Overview of crystals of space group Amm2 that contain sulfur with calculated band gaps

The values in this table come from PBE0@PBE calculations in GPAW 26.7.0 and cover the band gaps of 13 crystals of space group Amm2 that contain sulfur. Before these calculations, we relax all crystal structures with PBE. The formula alone fixes the mean atomic mass, so this column is not a calculated result.

| crystal | mean atomic mass (u) | band gap (eV) |
|---|---|---|
| Cd2SeSO8 | 38.7 | 4.66 |
| MgZn3S4 | 43.6 | 4.05 |
| MgHg3S4 | 94.3 | 1.72 |
| Cd4TeS3 | 84.2 | 1.71 |
| Ga4Tl4Te6SeS | 123.3 | 1.64 |
| Mg4TeS3 | 40.1 | 3.10 |
| Zr3HfS8 | 59.1 | 2.56 |
| MgCd3S4 | 61.2 | 3.09 |
| MgZn3TeS3 | 55.5 | 2.71 |
| Mg3ZnTeS3 | 45.3 | 3.17 |
| Mg2Zn2TeS3 | 50.4 | 2.56 |
| NaLaHf2S6 | 71.1 | 2.48 |
| Zn4TeS3 | 60.7 | 2.25 |

The table shows a tendency for the mean atomic mass to decrease as the band gap increases. Counter to this tendency, the mean atomic mass of MgCd3S4 (61.2 u) is higher than that of Mg2Zn2TeS3 (50.4 u), even though the band gap of MgCd3S4 is larger (3.09 eV vs 2.56 eV).